**Table of effective hole mass and minimum direct gap for crystals of space group R3m**

Ran 7 crystals of space group R3m in GPAW with WC. The table lists the resulting effective hole mass and minimum direct gap. Relaxation was done separately, with PBE. Mean atomic mass is not a calculated result. It follows from the formula.

```
crystal	hole mass (mₑ)	minimum direct gap (eV)	mean atomic mass (u)
ZnCdTe2	0.1	0.51	108
AlInP2	0.2	1.32	51
PbTiO3	0.6	2.46	61
CaTiO3	1.3	3.08	27
Ca2ZrHfO6	1.5	3.64	45
BaTiO3	1.6	3.02	47
CsKICl	1.7	3.70	84
```

Effective hole mass runs from 0.1 mₑ for ZnCdTe2 up to 1.7 mₑ for CsKICl. Sorting by effective hole mass roughly sorts by minimum direct gap too. A larger effective hole mass mostly goes with a larger minimum direct gap.

One case that does not fit: BaTiO3 against CaTiO3. The effective hole mass of BaTiO3 is larger (1.6 mₑ against 1.3 mₑ). Its minimum direct gap is smaller (3.02 eV against 3.08 eV). Of these crystals, 4 contain oxygen. Their effective hole masses average 1.2 mₑ, against 0.7 mₑ for the others.